Crystals that contain lead: density and mean nearest-neighbour distance

For 13 crystals that contain lead, the following table gives the density and mean nearest-neighbour distance as calculated with PBE in VASP. With PBE, volumes typically come out slightly above measured values, and densities correspondingly slightly below.

```
crystal,structure,density (g/cm³),mean nearest-neighbour distance (Å)
Al3Pd4Pb,R3,9.022,2.582
SnPb,P4/nmm,9.017,3.428
TiCrPb2O6,P4/mmm,8.382,2.110
ZrNbPb2O6,I4mm,8.059,2.150
Pb2TeSe,Pm,7.846,3.112
CdPb2Te2Se,I4mm,7.570,3.038
Pb6TeSe3S2,Cm,7.459,2.944
SrZr2PbO6,Cm,6.408,2.136
Zn2PbSbP,P4mm,6.279,2.718
ZnPb2S3,P3m1,5.409,2.583
Si2Ge4SnPb,I-4,5.341,2.507
Si6PbC7,I-4m2,4.757,1.930
Al13Co2Pb,Amm2,4.243,2.627
```

Comparing the mean nearest-neighbour distance with the density, we see no consistent pattern in this table.